Table of maximum shift of a host atom, maximum atomic spin moment and gap between filled and empty levels for point defects in crystals that contain indium

The table below lists the calculated maximum shift of a host atom, maximum atomic spin moment and gap between filled and empty levels of 10 point defects in crystals that contain indium, obtained with PBE in the unnamed code.

| crystal | crystal structure | defect | max. shift of a host atom (Å) | max. spin moment of an atom (μB) | gap between filled and empty levels (eV) |
|---|---|---|---|---|---|
| Sc2GaInN4 | P3m1 | Sc vacancy (site 2 of 2), cell of 31 atoms | 0.43 | 0.570 | 0.215 |
| InAlN2 | Cm | In vacancy (site 3 of 3), cell of 35 atoms | 0.23 | 0.564 | 0.136 |
| GaIn3N4 | P-43m | In vacancy, cell of 31 atoms | 0.20 | 0.464 | 0.077 |
| In2CdO4 | spinel | Cd vacancy, cell of 27 atoms | 0.14 | 0.436 | 0.058 |
| Al3Ga2InTe6 | – | Ga vacancy, sheet, cell of 35 atoms | 2.42 | 0.085 | 0.056 |
| InCuO2 | P6_3/mmc | Cu-on-In antisite, cell of 32 atoms | 0.08 | 0.715 | 0.041 |
| GaInAsP | Cm | P interstitial, cell of 37 atoms | 1.32 | 0.148 | 0.030 |
| Ga3InO6 | R3 | In vacancy, cell of 39 atoms | 0.33 | 0.452 | 0.000 |
| AlGaIn4N6 | Cm | In vacancy (site 1 of 4), cell of 35 atoms | 0.27 | 0.487 | 0.000 |
| YGaIn2N4 | Cm | Ga vacancy, cell of 31 atoms | 0.45 | 0.535 | 0.000 |

If the crystals are sorted by gap between filled and empty levels, the maximum shift of a host atom column does not follow in any clear way.